VASP 6.6.1 calculations with PBE gave the bulk modulus, Young's modulus and Debye temperature of the 19 crystals that contain magnesium in the table.

```
crystal,structure,bulk modulus (GPa),Young's modulus (GPa),elastic Debye temperature (K)
MgSiO3,R32,203,303,907
Mg4ZnO5,I4/m,155,257,777
MgHf2ZnO6,R3,163,215,482
MgGa2O4,R3m,162,203,594
MgZnGa4O8,F-43m,165,198,562
Mg4TiN4,P-43m,127,194,731
MgAlInO4,R3m,157,175,553
Mg2SnO4,Imma,131,174,558
MgZnSiSnO6,R3,103,152,514
MgCu2N2,P-3m1,120,133,455
MgGa2P2,P6_3/mmc,68,104,406
Mg6SiGeSn,Imm2,48,91,418
MgCd2Se2S,P-3m1,65,85,290
MgAuSn,half-Heusler,68,72,213
MgZnCdSe3,P3m1,48,48,222
Y2Mg3As4,P-43m,48,42,230
Mg2PCl,P3m1,49,40,311
Mg4HgTe5,Imm2,34,34,172
Mg3ZnIn2,P-62m,40,30,186
```

- Of all entries, MgSiO3 reaches the highest Debye temperature, 907 K, while Mg4HgTe5 has the lowest Debye temperature, 172 K.
- Crystals with a higher Young's modulus tend to have a higher Debye temperature.
- An exception: MgHf2ZnO6 has a higher Young's modulus than Mg4TiN4 (215 GPa against 194 GPa), yet its Debye temperature is lower (482 K against 731 K).
- Likewise, MgAuSn has a higher Young's modulus than Mg2PCl (72 GPa vs. 40 GPa), while its Debye temperature is lower (213 K vs. 311 K).
- Averaged over the 8 crystals that contain oxygen, the Debye temperature is 618 K, against 330 K for the rest.